Crystals that contain scandium: density and volume per atom

The table below gives the calculated density and volume per atom of 11 crystals that contain scandium, obtained with r2SCAN in the unnamed code. Note on the columns: the mean atomic mass is taken from the formula, not calculated.

| crystal | structure | mean atomic mass (u) | density (g/cm³) | volume per atom (Å³) |
|---|---|---|---|---|
| Sc2CuAgS4 | I-42m | 48.70 | 3.619 | 22.343 |
| ScPdSn | half-Heusler | 90.03 | 6.938 | 21.549 |
| Sc3Al2N5 | C2/m | 25.89 | 4.198 | 10.239 |
| Sc2ZnPbO6 | P-6m2 | 45.85 | 6.049 | 12.587 |
| ScInN2 | R3m | 46.95 | 5.201 | 14.989 |
| ScAlIn4As5N | P3m1 | 76.65 | 5.055 | 25.178 |
| Sc2O3 | P-3m1 | 27.58 | 4.168 | 10.987 |
| ScInTeS2 | Imm2 | 70.30 | 3.590 | 32.513 |
| Sc2Ge3Te3Se3 | C2/m | 84.32 | 5.396 | 25.946 |
| ScAlIn4As6 | P3m1 | 81.73 | 4.931 | 27.525 |
| LuSc3Al2Ga2O12 | R3 | 34.76 | 5.590 | 10.326 |

The volume per atom generally follows the mean atomic mass: where one is higher, the other is usually larger. Not every pair fits. ScPdSn has a mean atomic mass of 90.03 u and ScInTeS2 one of 70.30 u, yet the volume per atom of ScPdSn (21.549 Å³) is smaller than that of ScInTeS2 (32.513 Å³). The volume per atom ranges from 10.239 Å³ for Sc3Al2N5 to 32.513 Å³ for ScInTeS2. Splitting the table, the 3 crystals that contain oxygen give a mean volume per atom of 11.300 Å³, the remainder 22.535 Å³.